**Maximum zone-centre phonon frequency without LO shift, density and minimum optical phonon frequency of crystals that contain aluminium**

The table below lists the maximum zone-centre phonon frequency without LO shift, density and minimum optical phonon frequency of 10 crystals that contain aluminium, as calculated with PET-OMat-S in UPET 0.3.1.

| crystal | structure | max. phonon at Γ, no LO shift (cm⁻¹) | density (g/cm³) | min. optical phonon at Γ (cm⁻¹) |
|---|---|---|---|---|
| ScAlBi2 | R3m | 263.34 | 5.644 | 19.6 |
| AlGaCu2Se4 | I-4 | 332.58 | 5.002 | 58.4 |
| AlIn7Sb2P6 | Pm | 382.49 | 4.678 | 27.2 |
| La2Al3Pb | Pmm2 | 385.29 | 5.874 | −30.7 |
| Al4In3As4P3 | R3m | 429.68 | 4.055 | 31.8 |
| Li2TiAl | Heusler | 454.14 | 2.476 | 225.8 |
| Al5AsP4 | R3m | 462.26 | 2.591 | 61.5 |
| Al6AsP2N3 | P31m | 638.75 | 3.030 | 137.9 |
| YSc4Al2N7 | Cm | 759.99 | 4.380 | 137.5 |
| ScAl2BiO6 | P-3m1 | 807.70 | 5.676 | 76.0 |

A tendency can be seen for the minimum optical phonon frequency to be higher in those crystals whose maximum zone-centre phonon frequency without LO shift is higher. An exception is ScAl2BiO6 compared with Li2TiAl: its maximum zone-centre phonon frequency without LO shift is higher, 807.70 cm⁻¹ against 454.14 cm⁻¹, yet its minimum optical phonon frequency, 76.0 cm⁻¹, is lower than the 225.8 cm⁻¹ of Li2TiAl. At the upper end of the minimum optical phonon frequency values stands Li2TiAl, with 225.8 cm⁻¹. At the lower end stands La2Al3Pb, with −30.7 cm⁻¹. Negative entries in this table of phonon frequencies represent imaginary frequencies. Where such a value appears, the structure is not stable in the form considered. Whether each of these crystals can actually be synthesized is not shown by such calculations. Some are known only as hypothetical structures.